Calculated elastic constant C33, bulk modulus and transverse speed of sound for crystals that contain nitrogen

Each row is one of 11 crystals that contain nitrogen. The columns give the elastic constant C33, bulk modulus and transverse speed of sound. These are calculated values (PET-MAD-S 1.6, UPET).

```
crystal    structure  C33 (GPa)  bulk modulus (GPa)  transverse speed of sound (km/s)
Ta5VN6           P-6      619.5                 271                               3.6
Ta4CN2        I4/mmm      467.8                 245                               2.7
Si5CN8           I-4      438.5                 280                               7.0
Ti4TaC2N3        R3m      432.1                 254                               4.7
Y5Al2N7         R-3m      367.0                 171                               4.2
MgZrN2          P3m1      345.2                 164                               3.9
Sc3In2N5      I4/mmm      321.4                 191                               4.6
Al2In4PN5       P3m1      271.3                 133                               3.1
Zr2SN2      P6_3/mmc      260.3                 159                               3.2
Sn3N4         P6_3/m      257.9                 116                               2.4
BaSrBrN          R3m       81.5                  43                               2.2
```

Compare the bulk modulus and transverse speed of sound columns. Mostly, where the bulk modulus is higher, the transverse speed of sound is higher too. Not all crystals follow it. Ta5VN6 has a higher bulk modulus than Sc3In2N5, 271 GPa versus 191 GPa. Its transverse speed of sound, however, is lower: 3.6 km/s versus 4.6 km/s.